**Crystals of two elements, with calculated maximum zone-centre phonon frequency without LO shift and Debye temperature**

The table listed the maximum zone-centre phonon frequency without LO shift and Debye temperature of 18 crystals of two elements, calculated with PBE+D3(BJ) in VASP.

```
crystal    structure  max. phonon at Γ, no LO shift (cm⁻¹)  elastic Debye temperature (K)
CdS      zinc blende                                232.55                          208.9
InN      zinc blende                                445.88                          362.4
BaCl2       fluorite                                163.65                          192.3
MgS      zinc blende                                343.29                          353.9
CdSe     zinc blende                                166.84                          172.2
ZnSe       rock salt                                 86.02                          309.7
CsH        CsCl type                                338.93                          171.2
ZnSe        wurtzite                                217.01                          264.5
InN         wurtzite                                554.92                          368.7
InN        rock salt                                276.54                          496.0
CdTe     zinc blende                                141.64                          151.4
Sb2Te3          R-3m                                167.63                          206.8
CdSe        wurtzite                                185.74                          169.8
AlSb     zinc blende                                317.30                          283.1
CsI        CsCl type                                 58.06                          117.5
SnS2           Fd-3m                                316.04                          293.1
ZnSe     zinc blende                                208.82                          267.7
GaN         wurtzite                                670.83                          611.9
```

A higher maximum zone-centre phonon frequency without LO shift mostly went together with a higher Debye temperature. An exception was CsH: its maximum zone-centre phonon frequency without LO shift of 338.93 cm⁻¹ was higher than the 86.02 cm⁻¹ of ZnSe (rock salt), yet its Debye temperature, 171.2 K, was lower than that of ZnSe (rock salt), 309.7 K.

Taken separately, the 4 crystals that contain nitrogen averaged 459.8 K in Debye temperature, while the others averaged 225.9 K. Of the crystals listed, GaN had the highest Debye temperature, 611.9 K, and CsI had the lowest Debye temperature, 117.5 K.